Below are 7 point defects in crystals that contain lanthanum with their density of states near the Fermi level, defect formation energy and outward shift of the neighbours, each calculated in GPAW using PBE.

| crystal | crystal structure | defect | DOS within 0.4 eV of the Fermi level (states/eV per atom) | defect formation energy (eV) | mean outward shift of neighbours (Å) |
|---|---|---|---|---|---|
| LaAl2Ru2B | P4/mmm | Ru-on-Al antisite, cell of 24 atoms | 0.561 | 2.281 | -0.02 |
| LaMn2Ge2 | I4/mmm | Ge vacancy, cell of 24 atoms | 0.819 | 2.967 | -0.04 |
| LaAlRu | Imma | Ru vacancy, +2.25% biaxial strain in the (001) plane, cell of 23 atoms | 0.692 | 0.958 | 0.05 |
| LaB4C2 | Amm2 | B vacancy (5-fold site), cell of 27 atoms | 0.102 | 0.169 | 0.08 |
| LaGa6Pd | P4/mmm | Pd-on-Ga antisite (next to 3 Ga and 2 Pd), cell of 32 atoms | 0.345 | -0.358 | 0.00 |
| LaRu2Si2 | I4/mmm | Ru vacancy, cell of 24 atoms | 0.576 | 2.501 | -0.10 |
| La2FeRuSi2 | P-4m2 | La vacancy, cell of 23 atoms | 0.815 | 2.923 | -0.02 |

Of all entries, the Ru vacancy in LaRu2Si2 shows the smallest outward shift of the neighbours, -0.10 Å, and the B vacancy in LaB4C2 the largest outward shift of the neighbours, 0.08 Å. Crystals with a higher defect formation energy tend to have a smaller outward shift of the neighbours. Compare the Ge vacancy in LaMn2Ge2 with the Ru vacancy in LaRu2Si2: the defect formation energy of the Ge vacancy in LaMn2Ge2 is higher at 2.967 eV (against 2.501 eV), but its outward shift of the neighbours of -0.04 Å is larger than the -0.10 Å of the Ru vacancy in LaRu2Si2.

These are neutral defects. Their energies count atoms as exchanged with the pure elements.